### Data on volume per atom and minimum direct gap for crystals of space group Pmn2_1

Calculations with PBEsol in VASP gave the volume per atom and minimum direct gap shown here for 17 crystals of space group Pmn2_1.

| crystal | volume per atom (Å³) | minimum direct gap (eV) |
|---|---|---|
| Ba2CdHgS4 | 26.6 | 1.4 |
| ScGaN2 | 12.6 | 3.0 |
| OsSnS | 17.9 | 0.9 |
| MgZnSe2 | 24.3 | 1.8 |
| InCd2AgS4 | 24.3 | 0.7 |
| CdSO4 | 12.3 | 3.5 |
| Ga3InN4 | 12.3 | 1.0 |
| GeSnO4 | 10.8 | 1.0 |
| AlBAs2 | 17.9 | 0.3 |
| AlInP2 | 22.7 | 1.5 |
| KAsF4 | 14.5 | 4.8 |
| CdCu2SiS4 | 18.7 | 1.1 |
| Cu2HgSiS4 | 18.8 | 0.5 |
| CdTeO4 | 14.7 | 1.1 |
| MgGeO2 | 15.6 | 1.2 |
| In2SbCl | 28.7 | 0.5 |
| CsRbPb2I6 | 42.9 | 2.4 |

In this set, the minimum direct gap shows no clear dependence on the volume per atom. Splitting the table into the 4 crystals that contain oxygen and the rest gives a mean volume per atom of 13.3 Å³ for the first group and 21.7 Å³ for the second.